Crystals that contain hafnium: Young's modulus, maximum zone-centre phonon frequency without LO shift and mean nearest-neighbour distance

Below are 7 crystals that contain hafnium with their Young's modulus, maximum zone-centre phonon frequency without LO shift and mean nearest-neighbour distance. All values are calculated: PET-MAD-S 1.6, run in UPET.

```
crystal	Young's modulus (GPa)	max. phonon at Γ, no LO shift (cm⁻¹)	mean nearest-neighbour distance (Å)
HfSi2Ge3N8 (C2)	232	934	1.774
HfGeO4 (Cmmm)	325	827	1.927
Hf3CN2 (C2/m)	379	612	2.262
ZrHf2NbN4 (Cmmm)	284	515	2.259
HfTiSi2Ge2 (C2)	202	352	2.626
Sr2HfSe4 (I4/mmm)	66	242	2.708
BaHfBiAs (R3m)	93	164	2.962
```

- The maximum zone-centre phonon frequency without LO shift ranges from 164 cm⁻¹ for BaHfBiAs to 934 cm⁻¹ for HfSi2Ge3N8.
- The mean nearest-neighbour distance and the maximum zone-centre phonon frequency without LO shift tend to move in opposite directions here.
- Hf3CN2 and ZrHf2NbN4 go against this. Hf3CN2 has the larger mean nearest-neighbour distance (2.262 Å against 2.259 Å), yet its maximum zone-centre phonon frequency without LO shift is higher: 612 cm⁻¹ against 515 cm⁻¹.
- The 3 crystals that contain germanium have a mean maximum zone-centre phonon frequency without LO shift of 704 cm⁻¹. The others average 383 cm⁻¹.